### Films with (11-20) faces and their surface energy relative to the bulk and H2 and ionisation energy

The following table gives surface energy relative to the bulk and H2 and ionisation energy for 9 films with (11-20) faces. Each value is a calculated one. The method is r2SCAN, and the program is the unnamed code.

```
crystal,crystal structure,film,surface energy against bulk and H2 (J/m²),ionisation energy (eV)
Ge3Sn(11-20),P3m1,"4.2 Å, H-capped",0.320,5.506
GeSn3(11-20),P3m1,"4.5 Å, H-capped",0.410,5.456
Ge2Sn(11-20),P3m1,"8.5 Å, H-capped",0.349,4.588
SiGe(11-20),wurtzite,"9.9 Å, H-capped",0.244,4.724
Si3Sn(11-20),P3m1,"6.0 Å, H-capped",0.128,5.262
Si2GeSn(11-20),P3m1,"6.1 Å, H-capped",0.199,5.213
Si2Ge3Sn(11-20),P3m1,"4.1 Å, H-capped",0.218,5.121
Si3Ge(11-20),P3m1,"15.6 Å, H-capped",0.194,4.536
SiGe3Sn2(11-20),P3m1,"4.2 Å, H-capped",0.289,5.083
```

In this set, the surface energy relative to the bulk and H2 does not follow the ionisation energy in any clear way. The surface energy relative to the bulk and H2 is highest for GeSn3(11-20), at 0.410 J/m². It is lowest for Si3Sn(11-20), at 0.128 J/m². A mean surface energy relative to the bulk and H2 of 0.212 J/m² holds for the 6 crystals that contain silicon. The other crystals have a mean surface energy relative to the bulk and H2 of 0.360 J/m².